### Ionisation energy, electron affinity and band gap for a set of films with (010) faces

The table below lists the ionisation energy, electron affinity and band gap of 7 films with (010) faces, all calculated with LDA in SIESTA. The crystal structures used here had already been relaxed with PBE, which is a different method.

```
crystal          crystal structure    film  ionisation energy (eV)  electron affinity (eV)  band gap (eV)
Ga2Se3(010)                     Cc   6.0 Å                   5.712                   4.342           1.37
GaAlSb2(010)                    Cm   8.8 Å                   4.788                   4.021           0.77
AlGaInAs3(010)                Imm2   4.2 Å                   5.386                   3.986           1.40
AlGa2SbAs2(010)                 Cm   4.2 Å                   5.321                   3.827           1.49
Y2O3(010)                     Pbcn   5.8 Å                   5.509                   2.779           2.73
MgSiN2(010)                 Pna2_1  13.0 Å                   5.597                   2.578           3.02
SrMgF4(010)                 Cmc2_1   7.4 Å                   8.106                   1.858           6.25
```

Broadly speaking, where the band gap is larger, the electron affinity is smaller. Not every pair follows this. The electron affinity of Ga2Se3(010) (4.342 eV) is larger than that of GaAlSb2(010) (4.021 eV), even though Ga2Se3(010) has a larger band gap, 1.37 eV against 0.77 eV.